# Band gap, effective electron mass and effective hole mass of single layers that contain sulfur

This table gathers calculated band gap, effective electron mass and effective hole mass for 10 single layers that contain sulfur. The calculations were done in GPAW with LDA. The crystal structures had been relaxed with r2SCAN before these calculations.

```
crystal	band gap (eV)	electron mass (mₑ)	hole mass (mₑ)
AlGa3In4Se2S6	1.8	0.21	3.5
Al3GaIn4Se2S6	1.9	0.25	2.9
GeSn2Se3S3	0.7	0.32	0.5
HfSn2Se3S3	0.3	0.34	0.2
ZrSn2Se3S3	0.3	0.39	0.2
WMoSe2S2	1.6	0.40	0.5
Mo2TeSe2S	1.3	0.48	0.6
Mo2TeS3	1.4	0.49	1.5
VReS4	1.0	0.53	0.8
ZrHfSn2S8	1.2	0.70	0.3
```

As a rule of thumb for this table, the effective hole mass is larger in crystals whose band gap is larger. WMoSe2S2 and VReS4 go against this. Although WMoSe2S2 has the larger band gap of the two, 1.6 eV against 1.0 eV, its effective hole mass is smaller, 0.5 mₑ against 0.8 mₑ. Taking only the 4 crystals that contain tin, we get a mean effective hole mass of 0.3 mₑ. The other crystals give 1.6 mₑ.